Below are 10 carbon vacancies in crystals that contain carbon. For each, the table gives defect formation energy, maximum shift of a host atom and outward shift of the neighbours, calculated with PET-OMat-S in UPET.

| crystal | crystal structure | defect | defect formation energy (eV) | max. shift of a host atom (Å) | mean outward shift of neighbours (Å) |
|---|---|---|---|---|---|
| Ge3C | P3m1 | C vacancy, cell of 35 atoms | -0.361 | 1.622 | -0.25 |
| Si4Ge2SnC3 | R3m | C vacancy (next to 4 Si), cell of 29 atoms | -1.429 | 1.507 | -0.23 |
| Si2GeC | Pm | C vacancy (site 2 of 3), cell of 23 atoms | 0.349 | 1.238 | -0.21 |
| Si4GeSn2C5 | P3m1 | C vacancy (site 2 of 5), cell of 35 atoms | 3.811 | 0.942 | -0.16 |
| LiBC5 | Amm2 | C vacancy (site 1 of 3), cell of 27 atoms | 6.452 | 0.275 | 0.07 |
| Ti2Ta2NbVC6 | Amm2 | C vacancy (site 5 of 6), cell of 23 atoms | 0.410 | 0.217 | 0.12 |
| SiSnC2 | P3m1 | C vacancy (next to 1 Si and 3 Sn), cell of 35 atoms | 0.486 | 0.169 | -0.04 |
| TiTaC2 | P4/mmm | C vacancy (next to 4 Ta and 2 Ti), cell of 31 atoms | 0.787 | 0.082 | 0.08 |
| HfWC | P3m1 | C vacancy, cell of 26 atoms | 2.542 | 0.082 | 0.04 |
| Ti3CN2 | P-3m1 | C vacancy, cell of 23 atoms | 1.052 | 0.079 | 0.08 |

Compare the two ends. The C vacancy in Ti2Ta2NbVC6 shows the largest outward shift of the neighbours, 0.12 Å. The C vacancy in Ge3C shows the smallest outward shift of the neighbours, -0.25 Å. Crystals with a larger outward shift of the neighbours mostly have a smaller maximum shift of a host atom. The trend is not strict. The C vacancy in Ti2Ta2NbVC6 goes against this. Its outward shift of the neighbours is larger than that of the C vacancy in HfWC, 0.12 Å against 0.04 Å. Yet its maximum shift of a host atom is larger: 0.217 Å against 0.082 Å. The 4 crystals that contain germanium have a mean outward shift of the neighbours of -0.21 Å. The others average 0.06 Å. Neutral defects are considered. Atoms are exchanged with the pure elements when the energies are computed.